Calculated density and volume per atom for crystals of space group Pm

For 8 crystals of space group Pm we calculated the density and volume per atom with r2SCAN in VASP 6.6.1, and the table collects the results. The column with the mean atomic mass needs no calculation at all. You can read it off the formula.

```
crystal,density (g/cm³),mean atomic mass (u),volume per atom (Å³)
Ni6Pd2Si7Ge,6.746,52.1,12.8
AlGa3PN3,4.852,38.6,13.2
AlGa2BP2N2,4.106,33.4,13.5
NiCu4AgSn2,9.381,82.3,14.6
Ti2TaPd3SiGe2,9.216,85.5,15.4
Ni3Ag3Sn2,9.779,92.1,15.6
In4Au4Sn3Sb,9.678,143.8,24.7
Al7BSb4As4,4.102,61.7,25.0
```

Of all the crystals here, Al7BSb4As4 has the largest volume per atom, at 25.0 Å³, and Ni6Pd2Si7Ge has the smallest, at 12.8 Å³. As a rough pattern, crystals with a higher mean atomic mass also tend to have a larger volume per atom, though not every pair follows it. Ni6Pd2Si7Ge and AlGa2BP2N2 go against the trend. Ni6Pd2Si7Ge has the higher mean atomic mass of the two (52.1 u versus 33.4 u), but its volume per atom of 12.8 Å³ is smaller than the 13.5 Å³ we get for AlGa2BP2N2. Look also at Ti2TaPd3SiGe2 and Al7BSb4As4. Here Ti2TaPd3SiGe2 has the higher mean atomic mass, 85.5 u against 61.7 u, while its volume per atom, at 15.4 Å³, is smaller than that of Al7BSb4As4, which is 25.0 Å³.